## Table of ionisation energy, surface energy and electron affinity: films with (11-20) faces that contain nitrogen

I used CP2K with PBEsol to calculate the ionisation energy, surface energy and electron affinity of the 7 films with (11-20) faces that contain nitrogen in this table.

\begin{tabular}{lrrrrr}
\hline
crystal & crystal structure & film & ionisation energy (eV) & surface energy (J/m²) & electron affinity (eV) \\
\hline
GaAlN2(11-20) & P3m1 & 9.4 Å & 5.93 & 2.143 & 3.58 \\
AlGa2N3(11-20) & P3m1 & 7.9 Å & 5.70 & 2.113 & 3.98 \\
AlBPN(11-20) & R3m & 4.7 Å & 5.28 & 1.760 & 4.89 \\
AlWN2(11-20) & P3m1 & 5.9 Å & 3.90 & 1.522 & 3.57 \\
B2PN(11-20) & R3m & 8.7 Å & 4.90 & 0.696 & 4.80 \\
Ca2BrN(11-20) & R-3m & 3.7 Å & 2.97 & 0.678 & 1.80 \\
CdGeN2(11-20) & P3m1 & 9.9 Å & 5.01 & 0.667 & 4.90 \\
\hline
\end{tabular}

On the whole, the ionisation energy is higher where the surface energy is higher. AlWN2(11-20) and CdGeN2(11-20) go against this. AlWN2(11-20) has the higher surface energy of the two, 1.522 J/m² compared with 0.667 J/m², but its ionisation energy, 3.90 eV, is lower than the 5.01 eV of CdGeN2(11-20). Similar surface energy does not mean similar ionisation energy here: Ca2BrN(11-20) (0.678 J/m², 2.97 eV) and CdGeN2(11-20) (0.667 J/m², 5.01 eV).